The calculations used PET-OMAD-S as implemented in UPET. They were carried out for 17 crystals of space group P4mm. The table gives the resulting elastic constant C13 and density.

```
crystal       C13 (GPa)  density (g/cm³)
Na2Zn2SiSe        22.00             3.85
SrMg2AsP          27.96             3.02
Li2PbBiSb         28.58             6.64
Li2Cu2TeSe        29.69             5.65
Ga2InAsP2         31.59             5.67
Ca2LaPC           37.09             3.55
Zn2PbAsP          41.07             6.44
BaCu2AsP          44.60             5.30
La2Al6AgAu        58.92             6.06
Zr2Si2SeS         75.10             5.60
Hf2Si2PCl         78.12             8.04
CrReO6            81.63             5.48
Cu4SbAs           87.87             8.43
Hf2Nb2CN3         92.43            11.12
InAg9AuSn         92.46            11.07
WMoSi2Ge2         94.19             9.46
Al7Cu3Ir2Ru2     127.48             8.77
```

The table shows a tendency. A higher elastic constant C13 usually comes with a higher density. An exception appears with CrReO6 and Li2PbBiSb. With 81.63 GPa, CrReO6 has the higher elastic constant C13, while Li2PbBiSb has 28.58 GPa. The density of CrReO6, 5.48 g/cm³, is lower than the 6.64 g/cm³ of Li2PbBiSb. BaCu2AsP and Li2Cu2TeSe likewise contradict the tendency. Of the two, BaCu2AsP has the higher elastic constant C13 (44.60 GPa versus 29.69 GPa). The density of BaCu2AsP (5.30 g/cm³) is still lower than that of Li2Cu2TeSe (5.65 g/cm³).